**Calculated volume per atom and density for crystals that contain tellurium**

This table holds volume per atom and density for 10 crystals that contain tellurium. The values come from rev-vdW-DF2 calculations run in VASP. Mean atomic masses are listed for reference. They follow from the formula alone.

```
crystal	structure	volume per atom (Å³)	mean atomic mass (u)	density (g/cm³)
Ti2Te3Se	P2_1/m	25.8	92.92	6.0
Sb2TeSeS	C2/m	28.0	96.43	5.7
As4Te3	R-3m	26.0	97.50	6.2
MgSnTe2	P-6m2	39.7	99.55	4.2
AlGe2SbTe5	P3m1	28.4	103.56	6.1
AlAuTeSe	P4/nmm	23.3	107.63	7.7
Mo2Sn2Te5Se3	P3m1	26.0	108.69	6.9
TaWTeSe3	P3m1	22.5	121.55	9.0
HfWTe2Se2	P-6m2	25.0	129.25	8.6
W3Te4Se2	P3m1	24.5	135.54	9.2
```

In most pairs, the crystal with the larger volume per atom has the lower density. An exception appears with As4Te3 (volume per atom 26.0 Å³, density 6.2 g/cm³) and Ti2Te3Se (volume per atom 25.8 Å³, density 6.0 g/cm³): the crystal with the larger volume per atom, As4Te3, has the higher density.

The higher density of As4Te3 comes from its heavier atoms: the mean atomic mass is 97.50 u for As4Te3 and 92.92 u for Ti2Te3Se. This outweighs the larger volume per atom of As4Te3. Of all entries, MgSnTe2 has the largest volume per atom (39.7 Å³) and TaWTeSe3 the smallest volume per atom (22.5 Å³). Of the crystals in the table, 7 contain selenium. Their mean volume per atom is 25.0 Å³, and that of the others is 31.4 Å³.